**Electron affinity, band gap and ionisation energy for films that contain oxygen**

Calculations with revPBE in SIESTA 5.4.2 supplied the electron affinity, band gap and ionisation energy shown here for 20 films that contain oxygen. Structures used here were relaxed beforehand with PBEsol.

| crystal | crystal structure | film | electron affinity (eV) | band gap (eV) | ionisation energy (eV) |
|---|---|---|---|---|---|
| SnO2(001) | rutile | 8.0 Å | 5.5 | 0.50 | 6.02 |
| MgGeO3(100) | C2/m | 18.5 Å | 4.7 | 3.00 | 7.65 |
| Ga2O3(100) | C2/m | 6.0 Å | 4.5 | 2.35 | 6.88 |
| InHO2(100) | Pmn2_1 | 9.9 Å | 4.5 | 1.80 | 6.27 |
| Li2TiO3(010) | C2/c | 12.8 Å | 4.2 | 1.94 | 6.15 |
| BaScIO2(100) | Cmcm | 12.1 Å | 3.8 | 1.84 | 5.64 |
| Sc2O3(0001) | R-3c | 9.4 Å | 3.7 | 4.20 | 7.88 |
| HfTiO4(010) | P2_12_12 | 7.6 Å | 3.5 | 2.66 | 6.17 |
| ZrO2(100) | – | 10 Å, O at the surface | 3.4 | 3.60 | 7.01 |
| MgSiO3(001) | C2/m | 5.5 Å | 3.3 | 2.95 | 6.21 |
| Ca2CuO3(010) | Immm | 7.6 Å | 3.0 | 0.58 | 3.57 |
| CdTiO3(10-11) | R-3 | 13.0 Å | 2.9 | 2.88 | 5.75 |
| ZrZnO3(11-20) | R3c | 7.9 Å | 2.5 | 3.51 | 6.03 |
| Lu2Si2O7(110) | C2/m | 5.3 Å | 2.3 | 3.79 | 6.10 |
| HfSiO4(100) | Pmn2_1 | 8.9 Å | 2.1 | 3.24 | 5.37 |
| HfO2(100) | P4_2/nmc | 3.6 Å | 1.8 | 4.01 | 5.85 |
| Sr2HfSnO6(100) | I4/m | 5.7 Å | 1.7 | 3.13 | 4.85 |
| La2MgTiO6(010) | P2_1/c | 5.6 Å | 1.6 | 3.38 | 4.96 |
| Y3AlO6(010) | Cm | 6.9 Å | 1.1 | 3.40 | 4.51 |
| LuYO3(11-20) | P3m1 | 5.4 Å | 0.8 | 2.61 | 3.40 |

Ionisation energy and electron affinity tend to rise together here: where the ionisation energy is higher, the electron affinity is usually larger too. ZrO2(100) and SnO2(001) run against this tendency: ZrO2(100) has the higher ionisation energy of the two (7.01 eV against 6.02 eV), yet its electron affinity is smaller (3.4 eV against 5.5 eV).

At 5.5 eV, the electron affinity of SnO2(001) is the largest listed. LuYO3(11-20) sits at the other end with 0.8 eV. For Li2TiO3(010) and Lu2Si2O7(110), the ionisation energy hardly differs (6.15 eV against 6.10 eV), while the electron affinity does (4.2 eV against 2.3 eV).